Phosphorus interstitials: maximum atomic spin moment and gap between filled and empty levels

The data set covers 8 phosphorus interstitials. For each of them the table gives the maximum atomic spin moment and gap between filled and empty levels, calculated with HSE06 in VASP. Before these calculations, the crystal structures were relaxed with PBEsol.

```
crystal      crystal structure                                                                    defect  max. spin moment of an atom (μB)  gap between filled and empty levels (eV)
AlP                   wurtzite                                          P interstitial, cell of 37 atoms                             0.137                                      0.40
Mg3P2                    P-3m1                                          P interstitial, cell of 31 atoms                             0.138                                      0.00
Al2AsP                     R3m  P interstitial, −1% biaxial strain in the (0001) plane, cell of 29 atoms                             0.156                                      0.42
AlB3P4                   P-43m                                          P interstitial, cell of 33 atoms                             0.160                                      0.60
InP                   wurtzite                                          P interstitial, cell of 37 atoms                             0.174                                      0.85
GaIn3As2P2                  Pm                                          P interstitial, cell of 33 atoms                             0.179                                      0.71
Al2BP3                   I-4m2                                          P interstitial, cell of 31 atoms                             0.243                                      0.59
AlGa3SbAs2P                 Cm                                          P interstitial, cell of 33 atoms                             0.253                                      0.84
```

I see a tendency for crystals with a larger gap between filled and empty levels to have a larger maximum atomic spin moment too, with some exceptions. This does not hold for the P interstitial in InP and the P interstitial in Al2BP3: the P interstitial in InP has the larger gap between filled and empty levels of the two, 0.85 eV against 0.59 eV, and still the smaller maximum atomic spin moment, 0.174 μB against 0.243 μB. The maximum atomic spin moment is largest for the P interstitial in AlGa3SbAs2P, at 0.253 μB, and smallest for the P interstitial in AlP, at 0.137 μB.